This data set lists the lattice parameter a and minimum direct gap of 10 crystals of space group R-3m that contain oxygen. All values were calculated with RPBE in SIESTA 5.4.2.

| crystal | a (Å) | minimum direct gap (eV) |
|---|---|---|
| LiCoO2 | 2.87 | 0.92 |
| Hf2Sn3O10 | 3.60 | 1.32 |
| KSbO2 | 3.61 | 1.40 |
| KAsO2 | 3.39 | 1.57 |
| Hf2Ti3O10 | 3.55 | 1.57 |
| KBiO2 | 3.69 | 1.68 |
| AlCuO2 | 2.90 | 2.61 |
| Mg3ZnO4 | 3.06 | 3.08 |
| Zr3Hf2O10 | 3.64 | 3.65 |
| KScO2 | 3.28 | 4.15 |

The lattice parameter a of a crystal here gives little indication of its minimum direct gap. Along KAsO2 3.39 Å, KSbO2 3.61 Å, KBiO2 3.69 Å, where one element is swapped for its heavier group neighbour at each step, the lattice parameter a rises steadily.